**The electron affinity, ionisation energy and minimum direct gap of films that contain phosphorus**

Using HSE06@PBE in GPAW 26.7.0, I worked out the electron affinity, ionisation energy and minimum direct gap for 12 films that contain phosphorus, and these calculated values make up the table below. Before these calculations, the structures were relaxed using a different method, PBEsol.

| crystal | crystal structure | film | electron affinity (eV) | ionisation energy (eV) | minimum direct gap (eV) |
|---|---|---|---|---|---|
| In2AsP(110) | I-42d | 6.3 Å | 4.37 | 5.4 | 1.4 |
| Ga3As2P(100) | Imm2 | 5.9 Å | 4.65 | 5.5 | 1.4 |
| GaInP2(11-20) | R3m | 4.0 Å | 3.40 | 5.9 | 2.8 |
| LiZnPS4(100) | I-4 | 5.7 Å | 3.20 | 7.1 | 4.0 |
| CaLiP(10-10) | P-62m | 6.0 Å | 2.14 | 3.4 | 1.3 |
| AlGaInP3(110) | C222_1 | 10.6 Å | 4.12 | 5.5 | 1.7 |
| K4ZnP2(11-20) | R-3m | 11.2 Å | 1.94 | 3.2 | 1.2 |
| Ge2PNO(010) | Cc | 9.3 Å | 4.11 | 6.2 | 2.2 |
| B2PN(11-20) | R3m | 7.2 Å | 4.37 | 5.4 | 1.8 |
| InBAsP(100) | Pmn2_1 | 7.4 Å | 3.78 | 5.5 | 1.9 |
| In3AsP2(100) | I-4m2 | 6.3 Å | 4.38 | 5.4 | 1.7 |
| BP(110) | zinc blende | 9.6 Å | 4.79 | 6.0 | 2.3 |

LiZnPS4(100) comes out with the highest ionisation energy in the table, 7.1 eV, whilst K4ZnP2(11-20) has the lowest ionisation energy, 3.2 eV. Crystals whose ionisation energy is higher mostly turn out to have a larger minimum direct gap as well. Ga3As2P(100) goes against this. Its ionisation energy is higher than that of B2PN(11-20) (5.5 eV against 5.4 eV), yet its minimum direct gap is smaller (1.4 eV against 1.8 eV). A further exception is found with Ge2PNO(010) and GaInP2(11-20). Here Ge2PNO(010) has the higher ionisation energy (6.2 eV against 5.9 eV), yet its minimum direct gap is smaller than that of GaInP2(11-20) (2.2 eV against 2.8 eV).